### A comparison of change in volume per atom, distance to the site's neighbours and gap between filled and empty levels among strontium-doped crystals

This section collects the change in volume per atom, distance to the site's neighbours and gap between filled and empty levels of 9 strontium-doped crystals. Every value was obtained from r2SCAN+rVV10 calculations carried out in the unnamed plane-wave code.

```
crystal     crystal structure                      defect  change in volume (%)  mean distance to neighbours (Å)  gap between filled and empty levels (eV)
InSe                    P-6m2  Sr-doped, cell of 32 atoms                   2.4                           2.9834                                       0.3
Ba3HfTi2O9               Pmm2  Sr-doped, cell of 30 atoms                  -1.3                           2.8522                                       2.6
BaTiO3                   P4mm  Sr-doped, cell of 40 atoms                  -1.0                           2.7886                                       2.2
PbTiO3                   P4mm  Sr-doped, cell of 40 atoms                   8.8                           2.3645                                       0.0
Ba2MgAs2               Cmc2_1  Sr-doped, cell of 30 atoms                  -1.0                           3.2650                                       1.2
HfS2                CdI2 type  Sr-doped, cell of 27 atoms                   1.7                           2.8284                                       0.0
Ba3MoO6                  C2/m  Sr-doped, cell of 40 atoms                  -1.7                           2.4562                                       2.4
CaHf2PbO6                Imm2  Sr-doped, cell of 40 atoms                   0.8                           2.5501                                       3.8
BaCaTi2O6                Amm2  Sr-doped, cell of 40 atoms                  -2.0                           2.7819                                       2.5
```

Separating the table into the 6 crystals that contain oxygen and the rest gives mean values of the gap between filled and empty levels of 2.2 eV and 0.5 eV respectively. The change in volume per atom and the gap between filled and empty levels broadly move in opposite directions. Where the change in volume per atom is larger, the gap between filled and empty levels is usually smaller. Comparing Sr-doped CaHf2PbO6 with Sr-doped Ba3MoO6 shows a departure from the tendency: Sr-doped CaHf2PbO6 has the larger change in volume per atom (0.8 % versus -1.7 %) but the larger gap between filled and empty levels (3.8 eV versus 2.4 eV).